The maximum atomic spin moment, density of states near the Fermi level and degree of spin polarisation near the Fermi level of crystals of space group I-4m2

This table gives computed maximum atomic spin moment, density of states near the Fermi level and degree of spin polarisation near the Fermi level for 8 crystals of space group I-4m2. The calculations used SCAN as implemented in VASP. Before these calculations, each structure was relaxed with PBE. The mean atomic mass is listed for reference. It was not computed. It is fixed by the formula.

```
crystal,max. spin moment of an atom (μB),mean atomic mass (u),DOS within 0.2 eV of the Fermi level (states/eV per atom),degree of spin polarisation (%)
HfVNiSi2,1.869,68.86,0.62,11
RbMnTe2,4.156,98.90,0.38,100
TiVO4,1.057,27.13,0.55,100
ZrTiCoSi2,1.242,50.84,0.56,52
HfCoNiSi2,1.039,70.46,0.36,8
HfTiCoSi2,1.227,68.29,0.52,52
FeCoB2,2.007,34.10,0.29,35
FeNiB2,1.628,34.04,0.45,13
```

Now compare density of states near the Fermi level and mean atomic mass. In this table there is no clear relation between them. Start with the extremes. HfVNiSi2 has the highest density of states near the Fermi level in the table, at 0.62 states/eV per atom. FeCoB2 has the lowest, at 0.29 states/eV per atom. The mean density of states near the Fermi level is 0.54 states/eV per atom for the 3 crystals that contain titanium. It is 0.42 states/eV per atom for the others in the table.